This table holds density and volume per atom of 8 crystals that contain selenium. None of it is measured. I calculated everything with PBEsol in GPAW 26.7.0. I took the mean atomic mass from the formula, not from the calculations.

| crystal | structure | density (g/cm³) | mean atomic mass (u) | volume per atom (Å³) |
|---|---|---|---|---|
| Li2AlInSeS3 | P1 | 3.14 | 41.4 | 21.90 |
| VAlSe2O2 | Cmmm | 5.16 | 44.6 | 14.36 |
| Al2Se3 | R3 | 3.97 | 58.2 | 24.33 |
| CuSbSeO | R3m | 6.44 | 70.1 | 18.07 |
| ZnCu2GeSe4 | I-4 | 5.61 | 72.6 | 21.49 |
| TeSe | C2 | 6.19 | 103.3 | 27.70 |
| Cd3PbSe4 | Amm2 | 5.87 | 107.5 | 30.42 |
| CdSnTeSe | P4/mmm | 6.87 | 109.4 | 26.44 |

Where the mean atomic mass is higher, the volume per atom is mostly larger as well. CuSbSeO and Li2AlInSeS3 go against this. CuSbSeO has the higher mean atomic mass (70.1 u against 41.4 u), yet its volume per atom is smaller: 18.07 Å³ against 21.90 Å³.